The table below lists the density, band gap and mean nearest-neighbour distance of 9 crystals of space group P-42_1m, as calculated with r2SCAN in GPAW 26.7.0. Unlike the other columns, the mean atomic mass comes from the formula of each crystal rather than from the calculations.

| crystal | density (g/cm³) | band gap (eV) | mean atomic mass (u) | mean nearest-neighbour distance (Å) |
|---|---|---|---|---|
| Na2SrSiS4 | 2.2 | 3.386 | 36.2 | 2.3931 |
| Sr2CdSi2O7 | 4.2 | 4.032 | 38.0 | 1.8272 |
| HfSiO4 | 7.4 | 3.688 | 45.1 | 1.8363 |
| NaGe5 | 5.2 | 0.000 | 64.4 | 2.5423 |
| Cu3Se2 | 6.6 | 0.000 | 69.7 | 2.4431 |
| BaSe3 | 5.3 | 1.292 | 93.6 | 2.6311 |
| AlAgTe2 | 6.2 | 0.000 | 97.5 | 2.7794 |
| YAgTe2 | 6.3 | 1.115 | 113.0 | 2.9280 |
| AgInTe2 | 6.9 | 0.000 | 119.5 | 2.8780 |

In general, a larger mean nearest-neighbour distance goes along with a smaller band gap in these crystals, with some exceptions. A counterexample appears with YAgTe2 and NaGe5: with 2.9280 Å against 2.5423 Å, YAgTe2 has the larger mean nearest-neighbour distance, and still its band gap is larger, at 1.115 eV compared with 0.000 eV. Averaged over the 3 crystals that contain silicon, the band gap is 3.702 eV. For the rest of the table the mean is 0.401 eV.